### Crystals of space group P3m1 that contain sulfur: calculated effective hole mass, volume per atom and band gap

We calculated the effective hole mass, volume per atom and band gap of 10 crystals of space group P3m1 that contain sulfur with PBEsol, using VASP 6.6.1, and the results are collected in the following table.

| crystal | hole mass (mₑ) | volume per atom (Å³) | band gap (eV) |
|---|---|---|---|
| ZnBe3Se2S2 | 0.50 | 16.82 | 2.952 |
| Mg2Zn3CdS6 | 0.58 | 21.23 | 1.742 |
| KLiS2 | 1.12 | 23.53 | 1.366 |
| MgCd5SeS5 | 0.39 | 24.98 | 0.942 |
| Cd5PbSe3S3 | 0.39 | 27.99 | 0.899 |
| Be7HgTe2S6 | 0.34 | 17.31 | 0.683 |
| HgPb3S4 | 0.64 | 31.44 | 0.614 |
| CuAsS2 | 0.31 | 17.72 | 0.489 |
| Ba3SrTaNbS9 | 0.70 | 26.60 | 0.404 |
| CuSbS2 | 0.42 | 19.99 | 0.330 |

A comparison of the volume per atom with the band gap reveals no clear trend for the crystals listed. Of all entries, ZnBe3Se2S2 shows the largest band gap, 2.952 eV, and CuSbS2 the smallest, 0.330 eV. The 3 crystals that contain selenium have a mean band gap of 1.598 eV, compared with 0.804 eV for the remainder.